Calculated estimated Vickers hardness, mean nearest-neighbour distance and minimum optical phonon frequency of crystals of space group Imm2 that contain phosphorus

Below are 17 crystals of space group Imm2 that contain phosphorus with their estimated Vickers hardness, mean nearest-neighbour distance and minimum optical phonon frequency. The values come from calculations with PBEsol, run in VASP. The mean atomic mass comes from the chemical formula, not from the calculations.

```
crystal      estimated Vickers hardness (GPa)  mean nearest-neighbour distance (Å)  mean atomic mass (u)  min. optical phonon at Γ (cm⁻¹)
Al2BP3                                   9.33                                 2.11                  26.3                           130.34
Al4GaP5                                  7.10                                 2.36                  33.3                            87.13
Al2GaP2N                                 8.37                                 2.16                  33.3                           105.11
AlGa2P2N                                 9.05                                 2.16                  40.4                            89.52
Al2InP3                                  6.16                                 2.39                  43.6                            86.66
Al2Ga2InP5                               6.76                                 2.38                  46.3                            62.85
Al5As4P                                  6.14                                 2.42                  46.6                            74.31
Al3Ga2As3P2                              6.59                                 2.41                  50.7                            65.15
Al2GaSbP2                                5.96                                 2.43                  51.2                            67.06
AlIn2P2N                                 5.89                                 2.27                  55.4                            56.94
Al3In2As4P                               5.22                                 2.48                  64.1                            47.59
Al2GaSb2P                                5.11                                 2.47                  66.4                            59.87
GaIn2AsP2                                5.37                                 2.44                  72.7                            55.79
AlIn2As2P                                4.86                                 2.48                  72.9                            50.57
In3AsP2                                  4.58                                 2.56                  80.2                            55.35
In3SbP2                                  4.15                                 2.59                  88.0                            46.25
In5As4P                                  4.15                                 2.60                  90.5                            42.41
```

A higher mean atomic mass goes with a lower estimated Vickers hardness in most cases here. One exception is AlGa2P2N against Al4GaP5. AlGa2P2N has the higher mean atomic mass (40.4 u against 33.3 u), but its estimated Vickers hardness is higher: 9.05 GPa against 7.10 GPa. Crystals that contain aluminium, 13 of them, have a mean estimated Vickers hardness of 6.66 GPa. The remaining ones have a mean of 4.56 GPa.